## Outward shift of the neighbours and maximum shift of a host atom of oxygen vacancies

We ran MACE-MPA-0 calculations in MACE 0.3.16 on 18 oxygen vacancies, and the table shows the resulting outward shift of the neighbours and maximum shift of a host atom.

| crystal | crystal structure | defect | mean outward shift of neighbours (Å) | max. shift of a host atom (Å) |
|---|---|---|---|---|
| Rh3IrO8 | C2/m | O vacancy (site 3 of 3), cell of 23 atoms | 0.025 | 0.062 |
| HfGeSn2O8 | Cmm2 | O vacancy (site 1 of 4), cell of 23 atoms | -0.177 | 0.773 |
| AlCuO2 | P6_3/mmc | O vacancy, −2.4% biaxial strain in the (0001) plane, cell of 31 atoms | -0.060 | 0.318 |
| MgZnO2 | I-42d | O vacancy, +0.75% biaxial strain in the (001) plane, cell of 31 atoms | -0.132 | 0.342 |
| CaTeO4 | I4_1/a | O vacancy, cell of 23 atoms | -0.123 | 0.322 |
| MnSiO4 | Cmmm | O vacancy (next to 1 Mn and 2 Si), cell of 35 atoms | 0.180 | 0.408 |
| TaAlO4 | P2/c | O vacancy (next to 1 Al and 2 Ta), cell of 23 atoms | 0.122 | 0.211 |
| In2O3 | R-3c | O vacancy, cell of 29 atoms | -0.065 | 0.230 |
| ZnO | wurtzite | O vacancy, cell of 35 atoms | -0.255 | 0.256 |
| Ca4SbPO | I4mm | O vacancy, cell of 34 atoms | 0.075 | 0.125 |
| La2SO2 | P-3m1 | O vacancy, cell of 29 atoms | 0.158 | 0.160 |
| TiO2 | P4_2/mnm | O vacancy, cell of 47 atoms | 0.305 | 0.326 |
| Ru3WO8 | Pmmm | O vacancy (site 4 of 4), cell of 23 atoms | -0.277 | 0.577 |
| ReW2O9 | Cmmm | O vacancy (site 2 of 4), cell of 23 atoms | 0.149 | 0.331 |
| Zn2CdO3 | P3m1 | O vacancy (site 3 of 6), cell of 35 atoms | -0.181 | 0.290 |
| WMoO6 | P4mm | O vacancy (next to 1 Mo), cell of 31 atoms | 0.311 | 0.311 |
| Ba2ZrSnO6 | P4/mmm | O vacancy (next to 2 Sn), cell of 29 atoms | 0.012 | 0.295 |
| Re3MoO12 | P4/mmm | O vacancy (site 1 of 4), cell of 31 atoms | 0.173 | 0.191 |

The largest outward shift of the neighbours in the table belongs to the O vacancy in WMoO6 (0.311 Å), and the smallest to the O vacancy in Ru3WO8 (-0.277 Å). The outward shift of the neighbours does not follow the maximum shift of a host atom in any recognisable pattern across this set.